Results for point defects in crystals that contain aluminium: maximum shift of a host atom and density of states near the Fermi level

The following table contains the calculated maximum shift of a host atom and density of states near the Fermi level for 10 point defects in crystals that contain aluminium. All values were obtained with r2SCAN in the unnamed plane-wave code.

```
crystal     crystal structure                                                       defect  max. shift of a host atom (Å)  DOS within 0.4 eV of the Fermi level (states/eV per atom)
Al13Os4                  C2/m            Os-on-Al antisite (site 5 of 7), cell of 34 atoms                           0.14                                                        0.2
Al6Cu5Ir                 Pmmm         Cu vacancy (next to 8 Al and 6 Cu), cell of 23 atoms                           0.13                                                        0.2
Al4CuPt                  R-3m                   Al vacancy (4-fold site), cell of 23 atoms                           0.05                                                        0.3
AlAs                rock salt                          As-on-Al antisite, cell of 54 atoms                           0.03                                                        0.3
ThLuAl6                 P-6m2                             C interstitial, cell of 25 atoms                           0.05                                                        0.4
La2Al2GaAs               Imm2                          La-on-Ga antisite, cell of 30 atoms                           0.40                                                        0.4
Hf6Al2CN                 C2/m    Al-on-Hf antisite (next to 1 C and 1 N), cell of 30 atoms                           0.15                                                        0.5
Zr3AlIn2               P4/mmm  Al-on-Zr antisite (next to 8 In and 4 Zr), cell of 24 atoms                           0.04                                                        0.6
Sc3AlCu2               P4/mmm            Al-on-Sc antisite (8-fold site), cell of 24 atoms                           0.11                                                        0.6
AlRu                CsCl type                                 Al vacancy, cell of 31 atoms                           0.07                                                        0.8
```

The density of states near the Fermi level and the maximum shift of a host atom did not show any consistent trend with respect to each other in this set. The largest maximum shift of a host atom in the set belonged to the La-on-Ga antisite in La2Al2GaAs, at 0.40 Å, while the As-on-Al antisite in AlAs had the smallest maximum shift of a host atom, at 0.03 Å.